Density and mean nearest-neighbour distance were calculated for 16 crystals that contain zinc with PET-OMat-S in UPET and are collected below. Mean atomic mass is not a calculated result. It follows from the formula.

```
crystal                density (g/cm³)  mean atomic mass (u)  mean nearest-neighbour distance (Å)
Zn4CdCoAu2 (R-3m)                 10.9                 103.4                               2.6165
ZnGaSbS (R3m)                      4.7                  72.2                               2.4642
MgZnSi (half-Heusler)              3.4                  39.3                               2.6439
Mg3ZnO4 (Pmm2)                     3.7                  25.3                               2.0269
ZnCd3Se2S2 (R3m)                   4.9                  78.1                               2.5332
Zn2AuPd (Heusler)                 11.8                 108.5                               2.7063
Zn5CdO6 (R32)                      5.9                  44.6                               2.0151
ZnInCuSb2 (Pmmm)                   6.9                  97.5                               2.7520
TaZn2 (cubic Laves)               11.5                 103.9                               2.6583
MgZnO2 (I4_1/amd)                  5.1                  30.4                               2.1267
LiScZn2O4 (P4/mmm)                 4.6                  30.8                               2.0792
Zn3Al2Pd3 (Pmm2)                   8.0                  71.2                               2.6682
MgZn2CdTe4 (Cm)                    5.0                  97.2                               2.7188
ZnCu2SnSe3S (P1)                   5.2                  72.5                               2.3845
ZnRu2Si (P4/mmm)                   9.3                  73.9                               2.5424
Zn4SiSnO8 (F-43m)                  5.7                  38.3                               1.9014
```

In most rows a larger mean nearest-neighbour distance goes with a higher mean atomic mass. Exception: MgZnSi has the larger mean nearest-neighbour distance (2.6439 Å vs 2.3845 Å for ZnCu2SnSe3S), but its mean atomic mass is lower (39.3 u vs 72.5 u). Range of mean nearest-neighbour distance: from 1.9014 Å for Zn4SiSnO8 to 2.7520 Å for ZnInCuSb2. Zn4CdCoAu2 and MgZnSi match closely in mean nearest-neighbour distance (2.6165 Å vs 2.6439 Å) while differing in mean atomic mass (103.4 u vs 39.3 u).